## Calculated band gaps of crystals of four elements

Consider the following 14 crystals of four elements. Their band gaps were calculated using PySCF at the HSE06 level, and the results are given in the table. The crystal structures had been relaxed beforehand with rev-vdW-DF2. We should add that the mean atomic mass comes from the formula of each crystal rather than from the calculations.

| crystal | structure | band gap (eV) | mean atomic mass (u) |
|---|---|---|---|
| GeSnSeS | Pmc2_1 | 1.309 | 75.59 |
| Ge3SnSe2S2 | Pm | 1.297 | 69.83 |
| SnPbSeS | Pm | 1.197 | 109.24 |
| GeSnSeS | Pm | 0.980 | 75.59 |
| Ge2Sn2Se3S | Pm | 0.955 | 81.46 |
| WMoTe2Se2 | P3m1 | 0.926 | 115.49 |
| Ge3SnTeSe3 | Pm | 0.905 | 87.64 |
| Ge3SnTe2S2 | Pm | 0.869 | 81.99 |
| Ge2Sn2TeSe3 | Pm | 0.837 | 93.40 |
| Sn2Pb2Se3S | Pm | 0.813 | 115.10 |
| Ge2SnTeSe2 | P3m1 | 0.538 | 91.59 |
| SnPbTeSe | R3m | 0.503 | 133.12 |
| GeSnTeSe | Pm | 0.491 | 99.48 |
| SnPb2TeSe2 | P3m1 | 0.439 | 136.44 |

No crystal in the table exceeds the band gap of GeSnSeS (Pmc2_1), which is 1.309 eV, and none falls below that of SnPb2TeSe2, which is 0.439 eV. The mean atomic mass and the band gap broadly move in opposite directions: the crystals with a higher mean atomic mass are, for the most part, those with a smaller band gap.

Compare SnPbSeS with Ge3SnTe2S2. The mean atomic mass of SnPbSeS is higher (109.24 u against 81.99 u), while its band gap is larger (1.197 eV against 0.869 eV). Likewise, WMoTe2Se2 has a higher mean atomic mass than Ge2SnTeSe2 (115.49 u and 91.59 u respectively), while its band gap is larger (0.926 eV and 0.538 eV). Averaged over the 8 crystals that contain tellurium, the band gap comes to 0.689 eV, compared with 1.092 eV for the rest.